Here are maximum atomic spin moment and density of states near the Fermi level for 12 films that contain cobalt. The calculations used LDA and were carried out in FLEUR MaX-R8.1. The structures used here come from an earlier relaxation with PBE.

```
crystal,crystal structure,film,max. spin moment of an atom (μB),DOS within 0.2 eV of the Fermi level (states/eV per atom)
FeCo(110),CsCl type,12.1 Å,2.8,0.8
TiAlCo2(110),–,"8 Å, Al at the surface",0.0,0.9
Co2Pd3(001),–,"10 Å, Co at the surface",2.1,1.5
CoNi(111),–,"8 Å, Ni at the surface",1.7,1.5
Cr5Co2(001),–,"10 Å, Co at the surface",0.9,1.1
FeCo2(0001),CdI2 type,18.5 Å,2.3,1.4
Fe2CoNi(001),Cmcm,8.2 Å,2.8,1.0
Ti2Fe3Co5(010),–,"10 Å, Ti at the surface",2.6,1.1
Fe2CoCu(110),Pmmm,8.3 Å,2.6,1.1
Al2CoNi(110),P4/mmm,8.2 Å,0.0,0.5
Co2Cu(0001),–,"12 Å, Cu at the surface",1.6,0.8
CoRh(111),–,"8 Å, Rh at the surface",1.8,1.7
```

The density of states near the Fermi level ranges from 0.5 states/eV per atom for Al2CoNi(110) to 1.7 states/eV per atom for CoRh(111). Knowing the density of states near the Fermi level of a crystal here says little about its maximum atomic spin moment.